The following table holds results for 15 crystals of space group Cm, namely their bulk modulus, mean nearest-neighbour distance, shear modulus and density. These were computed with PET-MAD-S 1.6 in UPET 0.3.1.

| crystal | bulk modulus (GPa) | mean nearest-neighbour distance (Å) | shear modulus (GPa) | density (g/cm³) |
|---|---|---|---|---|
| Zr3NbMo2N6 | 252.64 | 2.21 | 151 | 7.8 |
| In6PN5 | 119.23 | 2.19 | 47 | 6.4 |
| AlIn5As2N4 | 100.69 | 2.16 | 40 | 6.2 |
| Ge3Sn5C2 | 65.01 | 2.32 | 30 | 6.1 |
| Al2GaAuSb4 | 53.55 | 2.66 | 17 | 5.7 |
| GaIn5Sb3As3 | 49.12 | 2.66 | 24 | 5.6 |
| AlGaIn4Sb3As3 | 49.99 | 2.61 | 25 | 5.4 |
| AlIn2B3As6 | 82.26 | 2.20 | 51 | 5.3 |
| Al2In3Sb4As | 48.06 | 2.65 | 24 | 5.1 |
| Zn6Se5S | 62.76 | 2.42 | 29 | 5.1 |
| AlGaSbP | 63.80 | 2.46 | 37 | 4.2 |
| Al5InN6 | 187.16 | 1.90 | 112 | 4.1 |
| Al6Sb5As | 53.00 | 2.61 | 29 | 4.1 |
| Si4GeC | 108.98 | 2.09 | 72 | 3.3 |
| Na2LiSc3N3Cl3 | 64.26 | 2.34 | 45 | 3.0 |

In this table, a higher bulk modulus mostly goes along with a higher shear modulus. One exception is Al2GaAuSb4 compared with AlGaIn4Sb3As3: its bulk modulus is higher, 53.55 GPa against 49.99 GPa, but its shear modulus of 17 GPa is lower than the 25 GPa of AlGaIn4Sb3As3.

Taken together, the 5 crystals in the table that contain nitrogen have a mean bulk modulus of 144.80 GPa. For the other crystals, the mean is 63.65 GPa. Of the crystals in the table, Zr3NbMo2N6 has the highest bulk modulus, at 252.64 GPa, and Al2In3Sb4As has the lowest, at 48.06 GPa.